### Mean nearest-neighbour distance, density of states near the Fermi level and work function of films with (10-10) faces that contain silicon

I calculated the mean nearest-neighbour distance, density of states near the Fermi level and work function of 9 films with (10-10) faces that contain silicon with PBE, using the unnamed code, and collected the results in the following table.

| crystal | crystal structure | film | mean nearest-neighbour distance (Å) | DOS within 0.2 eV of the Fermi level (states/eV per atom) | work function (eV) |
|---|---|---|---|---|---|
| Zr3VRu3Si2(10-10) | P-62m | 17.2 Å | 2.595 | 0.79 | 3.473 |
| NiPdSi(10-10) | P-62m | 15.9 Å | 2.360 | 0.31 | 4.706 |
| Ta3Nb3Si2C4(10-10) | – | 8 Å, Si at the surface | 2.280 | 0.74 | 4.947 |
| Ni3W2Si(10-10) | P6_3/mmc | 8.2 Å | 2.420 | 1.15 | 4.728 |
| PdPtSi(10-10) | P-62m | 22.4 Å | 2.442 | 0.23 | 4.823 |
| TiReSi(10-10) | P-62m | 7.9 Å | 2.497 | 0.80 | 4.521 |
| TiCoSi(10-10) | P-62m | 15.6 Å | 2.409 | 0.93 | 3.902 |
| Co2NiSi6(10-10) | P-3m1 | 13.2 Å | 2.293 | 0.38 | 4.865 |
| NbReSi(10-10) | P-62m | 17.9 Å | 2.528 | 0.56 | 4.444 |

When the crystals were compared, those with a larger work function mostly had a smaller mean nearest-neighbour distance. PdPtSi(10-10) and NiPdSi(10-10) went against this. With 4.823 eV, PdPtSi(10-10) had a larger work function than NiPdSi(10-10), which had 4.706 eV. Even so, the mean nearest-neighbour distance of PdPtSi(10-10), 2.442 Å, was larger than that of NiPdSi(10-10), 2.360 Å. At the top end, the work function of Ta3Nb3Si2C4(10-10) was 4.947 eV. At the bottom end was Zr3VRu3Si2(10-10), with a work function of 3.473 eV.